Table of mean nearest-neighbour distance, elastic constant C44 and bulk modulus for crystals of three elements

Calculations with PBE+U in VASP 6.6.1 give the mean nearest-neighbour distance, elastic constant C44 and bulk modulus of the 6 crystals of three elements shown in the table.

```json
[
  {"crystal": "TaFeSb (half-Heusler)", "mean nearest-neighbour distance (Å)": 2.565, "C44 (GPa)": 72.19, "bulk modulus (GPa)": 176.9},
  {"crystal": "NbFeSb (half-Heusler)", "mean nearest-neighbour distance (Å)": 2.570, "C44 (GPa)": 62.12, "bulk modulus (GPa)": 167.4},
  {"crystal": "VFeSb (half-Heusler)", "mean nearest-neighbour distance (Å)": 2.507, "C44 (GPa)": 44.54, "bulk modulus (GPa)": 155.2},
  {"crystal": "GeCO4 (F-43m)", "mean nearest-neighbour distance (Å)": 1.439, "C44 (GPa)": 16.94, "bulk modulus (GPa)": 149.6},
  {"crystal": "LuNiP (half-Heusler)", "mean nearest-neighbour distance (Å)": 2.521, "C44 (GPa)": 38.46, "bulk modulus (GPa)": 117.7},
  {"crystal": "CsMgF3 (cubic perovskite)", "mean nearest-neighbour distance (Å)": 2.300, "C44 (GPa)": 48.59, "bulk modulus (GPa)": 62.8}
]
```

Of the crystals listed, TaFeSb has the highest elastic constant C44 (72.19 GPa) and GeCO4 the lowest elastic constant C44 (16.94 GPa). In most cases the mean nearest-neighbour distance is larger where the elastic constant C44 is higher. The tendency does not hold for CsMgF3 and LuNiP: the elastic constant C44 of CsMgF3 is higher (48.59 GPa against 38.46 GPa), while its mean nearest-neighbour distance is smaller (2.300 Å against 2.521 Å). Crystals that contain antimony, 3 in number, average an elastic constant C44 of 59.62 GPa, the others 34.66 GPa. Along VFeSb 44.54 GPa, NbFeSb 62.12 GPa, TaFeSb 72.19 GPa, with one element descending its group, the elastic constant C44 grows at every step.